The table lists 8 crystals of space group Cmmm that contain oxygen with their volume per atom and band gap, calculated with PBE in CP2K 2026.2.

| crystal | volume per atom (Å³) | band gap (eV) |
|---|---|---|
| NaLiTa2O6 | 11.738 | 2.38 |
| La2TaAlO7 | 14.724 | 0.68 |
| VMnO4 | 9.793 | 0.00 |
| TiNbW2O8 | 11.331 | 0.00 |
| TiSi3O8 | 8.721 | 1.68 |
| TiWO4 | 11.018 | 0.00 |
| W2TeS6O3 | 23.288 | 0.00 |
| HfTi3O8 | 11.153 | 1.89 |

No clear link between band gap and volume per atom can be seen in these values. The 3 crystals that contain tungsten have a mean band gap of 0.00 eV, the others one of 1.33 eV.

Volumes from PBE tend to be a little larger than measured ones, which makes the densities slightly too low.